## Overview of ionisation energy, electron affinity and band gap in films that contain oxygen

Below are the ionisation energy, electron affinity and band gap of 7 films that contain oxygen. All values were calculated with PBE+D3 using SIESTA.

| crystal | crystal structure | film | ionisation energy (eV) | electron affinity (eV) | band gap (eV) |
|---|---|---|---|---|---|
| MgO(001) | rock salt | 8.4 Å | 5.1 | 1.2 | 3.86 |
| SiO2(0001) | P3_121 | 9.1 Å | 8.4 | 4.8 | 3.67 |
| LaSbO4(010) | Pbcn | 12.9 Å | 5.1 | 2.8 | 2.26 |
| GeO2(0001) | P3_221 | 5.7 Å | 8.0 | 6.2 | 1.80 |
| ZnO(10-10) | wurtzite | 5.6 Å | 6.0 | 4.5 | 1.53 |
| MgPbO2(100) | P4/nmm | 9.6 Å | 4.8 | 3.4 | 1.34 |
| SnSiO4(010) | Cmmm | 6.4 Å | 7.5 | 6.2 | 1.30 |

Ionisation energy ranges from 4.8 eV for MgPbO2(100) to 8.4 eV for SiO2(0001). As a rule, a higher ionisation energy goes with a larger electron affinity in this table, though not in every case. Against the tendency, MgO(001) has a higher ionisation energy than MgPbO2(100) (5.1 eV against 4.8 eV) and still an electron affinity that is smaller, 1.2 eV against 3.4 eV.